## Crystals that contain antimony: density, mean nearest-neighbour distance and formation energy

8 crystals that contain antimony with their density, mean nearest-neighbour distance and formation energy, calculated with PBE in VASP. Mean atomic mass: from the formula, not from the calculations.

```
crystal           density (g/cm³)  mean atomic mass (u)  mean nearest-neighbour distance (Å)  formation energy (eV/atom)
LaRu4Sb12 (Im-3)              8.1                   118                               2.6901                      -0.348
GeSnSb2Te5 (Cm)               5.9                   119                               2.9094                      -0.110
GaInB6Sb8 (Amm2)              5.9                    76                               2.3567                       0.396
Ga3InSb2As2 (Pm)              5.2                    90                               2.5916                      -0.168
Ga5Sb4P (R3m)                 5.1                    87                               2.5931                      -0.165
AlGa3Sb2As2 (P1)              4.9                    79                               2.5416                      -0.234
Al2BSb2As (P3m1)              4.4                    64                               2.3884                       0.045
Al2SbP (F-43m)                3.4                    52                               2.4855                      -0.308
```

Mean nearest-neighbour distance and mean atomic mass tend to rise together in this table. For Al2SbP the mean nearest-neighbour distance is larger than for GaInB6Sb8 (2.4855 Å, 2.3567 Å), but the mean atomic mass is lower (52 u, 76 u). Mean nearest-neighbour distance is largest for GeSnSb2Te5 (2.9094 Å) and smallest for GaInB6Sb8 (2.3567 Å).